Calculated values of maximum gap near the Fermi level, distance to the site's neighbours and change in volume per atom are given for 20 point defects in crystals that contain gallium. The calculations used r2SCAN in VASP.

```
crystal      crystal structure                                          defect  max. gap near the Fermi level (eV)  mean distance to neighbours (Å)  change in volume (%)
GaAl3N4                   P3m1                      Ge-doped, cell of 32 atoms                                3.42                           1.9883                 1.125
GaIn4P5                   Imm2                                          20% Se                                0.72                           2.7380                 5.352
ScAl2GaN4                   Pm  25% O, +1.6% biaxial strain in the (001) plane                                1.49                           1.9994                -0.988
Ga2O3                     R-3c                                        12.5% Zr                                3.30                           2.1246                 6.761
LiGaTe2                  I-42d                      Ge-doped, cell of 40 atoms                                0.92                           2.7459                 0.770
Al7GaSb4As4                 Cm                                        7.14% Cd                                0.53                           2.6974                 0.793
Al5GaAs2P4                  Cm                                         8.33% C                                1.80                           2.0088                -2.876
Ga3AlN4                   P3m1                                         12.5% C                                1.21                           2.0004                 1.903
AlGaO3                     R32                                         16.7% F                                1.97                           2.1881                 8.992
AlGa2InAs4               P-4m2                      Cd-doped, cell of 32 atoms                                0.74                           2.6160                -0.216
GaAlN2                    R-3m                                           25% C                                0.25                           2.1376                 3.841
Al4GaAs5                    Cm                                        12.5% Cd                                1.58                           2.6217                 1.946
AlGa2As3                Cmc2_1                      Si-doped, cell of 24 atoms                                1.14                           2.4144                 0.011
AlGaAsP                   P3m1                      Ge-doped, cell of 36 atoms                                1.27                           2.4248                 0.188
Ga3Sb2As                 I-4m2                      Sn-doped, cell of 30 atoms                                0.21                           2.6370                 1.444
Al4GaB3P8                   Cm                                        12.5% Si                                0.89                           2.2401                 0.428
GaN                   wurtzite                      Hf-doped, cell of 36 atoms                                2.31                           2.0395                 2.912
Al2GaAs3                  P3m1                                        11.1% Si                                1.31                           2.4088                -0.054
Al3Ga2As5                  R3m                      Zn-doped, cell of 30 atoms                                1.31                           2.4474                -0.182
GaIn5As4P2                  Cm                      Zn-doped, cell of 24 atoms                                0.37                           2.4296                -2.261
```

The largest change in volume per atom belongs to AlGaO3 with 16.7% F and the smallest change in volume per atom to Al5GaAs2P4 with 8.33% C. No clear link between the change in volume per atom and the maximum gap near the Fermi level appears in these data.